## Calculated shear modulus, mean nearest-neighbour distance, minimum optical phonon frequency and formation energy for crystals that contain zinc

The shear modulus, mean nearest-neighbour distance, minimum optical phonon frequency and formation energy given here for 15 crystals that contain zinc are results of MACE-MPA-0 calculations carried out with MACE.

| crystal | structure | shear modulus (GPa) | mean nearest-neighbour distance (Å) | min. optical phonon at Γ (cm⁻¹) | formation energy (eV/atom) |
|---|---|---|---|---|---|
| ZnHgS2 | P-6m2 | 15.3 | 2.472 | -187.01 | -0.2641 |
| Zn3PbTe4 | Pm-3m | 19.7 | 3.016 | -60.09 | -0.1568 |
| Zn4P2S | P4/mmm | 26.7 | 2.473 | 20.50 | -0.0152 |
| Mg2Zn3CdTe6 | P3m1 | 15.9 | 2.739 | 20.65 | -0.6181 |
| ZnHg4S5 | R3m | 16.3 | 2.522 | 20.66 | -0.2469 |
| Zn3TeSeS | P3m1 | 22.5 | 2.455 | 39.82 | -0.6289 |
| MgZn4Cd3O8 | Pm | 28.6 | 2.044 | 43.11 | -1.5294 |
| Na2ZnSiO4 | C222_1 | 25.8 | 1.858 | 44.48 | -2.2721 |
| ZnCdSn2O4 | Pm | 15.2 | 2.112 | 49.09 | -1.2934 |
| Zn2TeS | R3m | 21.1 | 2.439 | 51.53 | -0.5892 |
| HfZn4SiO8 | I-4 | 27.6 | 1.851 | 72.08 | -2.2045 |
| Ti2ZnNi | P4/mmm | 33.1 | 2.641 | 72.13 | -0.2511 |
| Li4Zn2SiGeO8 | Pm | 45.3 | 1.821 | 100.62 | -2.2164 |
| Zn2GaNi3 | P4/mmm | 43.1 | 2.508 | 102.20 | -0.3013 |
| NbZn3 | Cu3Au type | 88.2 | 2.789 | 147.55 | -0.1652 |

- Crystals with a higher minimum optical phonon frequency tend to have a higher shear modulus as well.
- An exception is ZnCdSn2O4: its minimum optical phonon frequency is higher than that of Zn4P2S (49.09 cm⁻¹ against 20.50 cm⁻¹), yet its shear modulus is lower (15.2 GPa against 26.7 GPa).
- In addition, Zn2TeS deviates from the tendency when compared with MgZn4Cd3O8. Its minimum optical phonon frequency is higher (51.53 cm⁻¹ compared with 43.11 cm⁻¹), whereas its shear modulus is lower than that of MgZn4Cd3O8 (21.1 GPa compared with 28.6 GPa).
- The mean minimum optical phonon frequency is -10.90 cm⁻¹ for the 5 crystals that contain sulfur and 59.18 cm⁻¹ for all others in the table.

A negative value in the table denotes an imaginary phonon frequency. Such a frequency indicates that the structure is not stable in this form.